Computed transverse speed of sound and elastic constant C12 of crystals that contain germanium

The transverse speed of sound and elastic constant C12 in the following table are calculated values. They were obtained with PET-OMAD-S in UPET 0.3.1 for 9 crystals that contain germanium.

| crystal | structure | transverse speed of sound (km/s) | C12 (GPa) |
|---|---|---|---|
| ZrGeO4 | I4_1/a | 3.84 | 171.21 |
| Si4Ge3Sn2C3 | P3m1 | 3.37 | 65.02 |
| Ni3Ge | Cu3Au type | 3.14 | 160.91 |
| Li13Ge5 | P-3m1 | 3.00 | 15.36 |
| Cd2SiGeAs4 | I-4 | 2.32 | 49.89 |
| Li2Ge5 | P4/mbm | 2.30 | 61.76 |
| Ge5Sn7 | P3m1 | 1.90 | 31.74 |
| SrCd2Ge2 | I4/mmm | 1.63 | 22.68 |
| GeSnPb4 | P3m1 | 1.15 | 26.67 |

The highest transverse speed of sound in the table belongs to ZrGeO4 and the lowest transverse speed of sound to GeSnPb4. Crystals with a higher transverse speed of sound tend to have a higher elastic constant C12 as well. One exception is Li13Ge5, whose transverse speed of sound of 3.00 km/s is higher than the 1.90 km/s of Ge5Sn7, whilst its elastic constant C12, 15.36 GPa, is lower than 31.74 GPa.